With M06-SX in VASP, the band gap, density and mean nearest-neighbour distance were calculated for 6 crystals that contain oxygen. The table collects the results. The column for mean atomic mass comes straight from the formula of each crystal, not from the calculations.

```
crystal	structure	band gap (eV)	mean atomic mass (u)	density (g/cm³)	mean nearest-neighbour distance (Å)
HfO2	P4_2/nmc	6.866	70.16	10.61	2.0430
ZrHf3O8	I-42m	6.796	62.89	9.43	2.0428
CdO	CsCl type	0.000	64.20	8.80	2.5056
ZrHfO4	I4_1/a	6.658	55.62	8.27	2.0416
Zr3HfO8	I-42m	6.530	48.35	7.13	2.0562
ZrO2	P4_2/nmc	6.411	41.07	6.01	2.0720
```

As a tendency, mean nearest-neighbour distance drops as band gap grows. Entries with a larger band gap generally show a smaller mean nearest-neighbour distance. Against this tendency, HfO2 has a larger band gap than ZrHfO4 (6.866 eV against 6.658 eV) but a larger mean nearest-neighbour distance (2.0430 Å against 2.0416 Å). Of all entries, CdO has the largest mean nearest-neighbour distance (2.5056 Å) and ZrHfO4 the smallest (2.0416 Å).